Table of Young's modulus, density, elastic constant C11 and elastic constant C44 for crystals that contain tin

Calculations with PBE in CP2K give the Young's modulus, density, elastic constant C11 and elastic constant C44 of the 7 crystals that contain tin listed below.

| crystal | structure | Young's modulus (GPa) | density (g/cm³) | C11 (GPa) | C44 (GPa) |
|---|---|---|---|---|---|
| NaSnSb | P4/nmm | 7 | 4.244 | 34.29 | 1.42 |
| Cs4SnS4 | P-43m | 12 | 3.481 | 18.63 | 3.58 |
| KSnF3 | cubic perovskite | 37 | 3.331 | 83.95 | 7.27 |
| Ge3Sn | P-6m2 | 84 | 5.149 | 98.30 | 29.80 |
| CoNi2Sn6 | I4/mmm | 85 | 7.769 | 119.38 | 26.98 |
| Ca3SnO | Pm-3m | 108 | 3.684 | 107.44 | 51.01 |
| SiSnC2 | P6_3mc | 286 | 5.287 | 324.95 | 101.86 |

As a rule, though not without exceptions, a higher density goes with a higher elastic constant C11 in this table. The tendency does not hold for NaSnSb and KSnF3. The density of NaSnSb is higher (4.244 g/cm³ against 3.331 g/cm³), but its elastic constant C11 is lower (34.29 GPa against 83.95 GPa). CoNi2Sn6 has the highest density in the table, 7.769 g/cm³, and KSnF3 has the lowest, at 3.331 g/cm³.

Compared with measurement, PBE usually overestimates volumes slightly and therefore underestimates densities slightly.